## Calculated change in volume per atom, substitution energy and distance to the site's neighbours of lutetium-doped crystals

The change in volume per atom, substitution energy and distance to the site's neighbours given here for 16 lutetium-doped crystals come from PBE calculations in VASP.

```
crystal	crystal structure	defect	change in volume (%)	substitution energy (eV)	mean distance to neighbours (Å)
La3Y	P6_3/mmc	Lu-doped, cell of 24 atoms	-0.4	0.006	3.7041
LaAl2Ge2	P-3m1	Lu-doped, cell of 30 atoms	-1.6	0.816	3.0269
LaSi2	I4_1/amd	Lu-doped, cell of 30 atoms	-1.5	0.888	3.1757
SrCu2O2	I4_1/amd	Lu-doped, cell of 30 atoms	-0.3	0.451	2.3052
ScNi2	cubic Laves	Lu-doped, cell of 24 atoms	1.0	0.119	2.9312
ScIr2	cubic Laves	Lu-doped, cell of 24 atoms	0.5	-0.256	3.1294
BaZr2PbO6	Pmm2	Lu-doped, cell of 40 atoms	-0.6	1.365	2.8556
YTaO4	P2/c	Lu-doped, cell of 24 atoms	-0.8	-0.055	2.3682
ScCd3	P6_3/mmc	Lu-doped, cell of 24 atoms	1.0	0.018	3.1707
La3Si2	P4/mbm	Lu-doped, cell of 30 atoms	-1.1	-0.188	3.1322
LaYAl2O6	R32	Lu-doped, cell of 40 atoms	-0.3	0.113	2.2379
Ca2SiCO6	R32	Lu-doped, cell of 40 atoms	-0.1	1.117	2.2761
BaCaF4	R-3m	Lu-doped, cell of 24 atoms	-4.3	1.582	2.3569
BaO2	I4/mmm	Lu-doped, cell of 24 atoms	-1.0	-1.041	2.5813
YFe2	cubic Laves	Lu-doped, cell of 24 atoms	-0.7	-0.291	3.0213
BaTaO3	cubic perovskite	Lu-doped, cell of 40 atoms	-0.2	2.104	2.8190
```

With almost equal distance to the site's neighbours, 3.1757 Å for Lu-doped LaSi2 and 3.1707 Å for Lu-doped ScCd3, the two differ clearly in change in volume per atom: -1.5 % against 1.0 %. In this table, the change in volume per atom does not follow the distance to the site's neighbours in any clear way. Mean change in volume per atom: 0.8 % for the 3 crystals that contain scandium, -1.0 % for the rest. All defects are neutral. Their energies are for atoms exchanged with the pure elements.